## Volume per atom, bulk modulus, density and Poisson's ratio of crystals that contain hafnium

Calculated volume per atom, bulk modulus, density and Poisson's ratio are tabulated for 8 crystals that contain hafnium. Calculations were done with PET-OMat-S+D3(BJ) in UPET. It is not shown by calculations of this kind that all these crystals can be made. Some have only been described on paper.

```
crystal	volume per atom (Å³)	bulk modulus (GPa)	density (g/cm³)	Poisson's ratio
HfVCl8 (P2)	25.759	11.97	3.31	0.304
ZrHfSn2Se4S4 (C2/m)	23.777	36.38	5.54	0.255
HfSnSe2S2 (P2/m)	23.740	37.68	6.05	0.256
Zr2HfSeS5 (P3m1)	22.158	41.11	5.00	0.222
Hf3SeS5 (P31m)	22.099	37.49	6.47	0.222
Hf3Si3As8 (C2)	21.676	67.14	6.67	0.308
HfTiS4 (P-3m1)	19.953	42.13	4.92	0.218
HfPtSi (half-Heusler)	18.357	166.49	12.11	0.310
```

At 166.49 GPa, the bulk modulus of HfPtSi is the highest in the table. The lowest is that of HfVCl8, at 11.97 GPa. Where the volume per atom is larger, the bulk modulus is usually lower. Against this trend, the bulk modulus of HfSnSe2S2 (37.68 GPa) is higher than that of Hf3SeS5 (37.49 GPa), even though the volume per atom of HfSnSe2S2 (23.740 Å³) is larger than that of Hf3SeS5 (22.099 Å³). The 5 crystals that contain sulfur have a mean bulk modulus of 38.96 GPa, the others a mean of 81.87 GPa.